This table collects calculated values for 6 point defects in crystals that contain calcium. The properties shown are gap between filled and empty levels and maximum atomic spin moment, and every value comes from LDA calculations in SIESTA. The crystal structures used here were relaxed beforehand with a different method, PBE.

<table>
<tr><th>crystal</th><th>crystal structure</th><th>defect</th><th>gap between filled and empty levels (eV)</th><th>max. spin moment of an atom (μB)</th></tr>
<tr><td>CaMg2S3O12</td><td>P6_3/m</td><td>Li-doped, cell of 36 atoms</td><td>0.00</td><td>0.06</td></tr>
<tr><td>CaClF</td><td>P4/nmm</td><td>Cl interstitial, cell of 49 atoms</td><td>0.00</td><td>0.37</td></tr>
<tr><td>Ca2NCl</td><td>P-3m1</td><td>C-doped, cell of 36 atoms</td><td>0.20</td><td>0.58</td></tr>
<tr><td>CaCuF4</td><td>I4/mcm</td><td>Ca-on-Cu antisite, cell of 24 atoms</td><td>0.26</td><td>0.65</td></tr>
<tr><td>CaMgAsBr</td><td>Pmm2</td><td>Mg vacancy, cell of 31 atoms</td><td>0.04</td><td>0.70</td></tr>
<tr><td>CaMnBiAs</td><td>I4/mmm</td><td>Ni-doped, +3% biaxial strain in the (001) plane, cell of 40 atoms</td><td>0.00</td><td>3.48</td></tr>
</table>

Sorting the crystals by maximum atomic spin moment does not bring any order into the gap between filled and empty levels. In this table, the two properties are not clearly related.